The following 12 crystals of space group P3m1 that contain oxygen are listed with their volume per atom and minimum optical phonon frequency, as calculated in the unnamed code with PBEsol.

```
crystal,volume per atom (Å³),min. optical phonon at Γ (cm⁻¹)
CaGeCO,16.8,-189.3
WSiGe2O8,22.0,-143.6
HfSiGe2O8,22.0,-132.1
GaAgO2,11.5,-43.0
CaZn5O6,12.6,28.5
MgCd3O4,15.1,39.1
MgCu3O4,11.3,51.2
MgZn2O3,11.8,55.8
MgZnCuO3,11.6,72.9
AlWCO,11.5,112.6
NbAlCO,12.4,122.0
HfMoCO,11.2,138.8
```

Volume per atom and minimum optical phonon frequency tend to move in opposite directions: where volume per atom is larger, minimum optical phonon frequency is mostly lower. Compare NbAlCO and MgCu3O4: volume per atom 12.4 Å³ against 11.3 Å³, minimum optical phonon frequency 122.0 cm⁻¹ against 51.2 cm⁻¹. Here the larger volume per atom comes with a minimum optical phonon frequency that is higher. The same departure occurs for MgZn2O3 relative to GaAgO2: with volume per atom at 11.8 Å³ against 11.5 Å³, the minimum optical phonon frequency of MgZn2O3 is higher, at 55.8 cm⁻¹ against -43.0 cm⁻¹. Phonon frequencies are listed with imaginary values shown as negative numbers. Any negative value therefore indicates that the structure is unstable in this form.